Each row gives one of 9 crystals of space group P-3m1 that contain sulfur, with the mean nearest-neighbour distance and density calculated with rev-vdW-DF2 in VASP.

```
crystal     mean nearest-neighbour distance (Å)  density (g/cm³)
BS                                       1.8252            2.582
Al2Ge2S5                                 2.5159            3.489
Ga2Ge2S5                                 2.5248            4.250
In2Ge2S5                                 2.6240            4.606
Ti2PtSe2S4                               2.4437            5.347
TiPtSe2S2                                2.4859            6.336
Pt2SeS3                                  2.4242            8.283
WTeS                                     2.5320            8.860
Pt2Se3S                                  2.4799            9.091
```

At 2.6240 Å, the mean nearest-neighbour distance of In2Ge2S5 is the largest in the table. That of BS, at 1.8252 Å, is the smallest. The mean nearest-neighbour distance and the density vary here without a clear connection. The mean nearest-neighbour distance hardly separates Ga2Ge2S5 from WTeS (2.5248 Å against 2.5320 Å), while the density does (4.250 g/cm³ against 8.860 g/cm³). The mean nearest-neighbour distance increases steadily along Al2Ge2S5 2.5159 Å, Ga2Ge2S5 2.5248 Å, In2Ge2S5 2.6240 Å, where only one element changes down its group.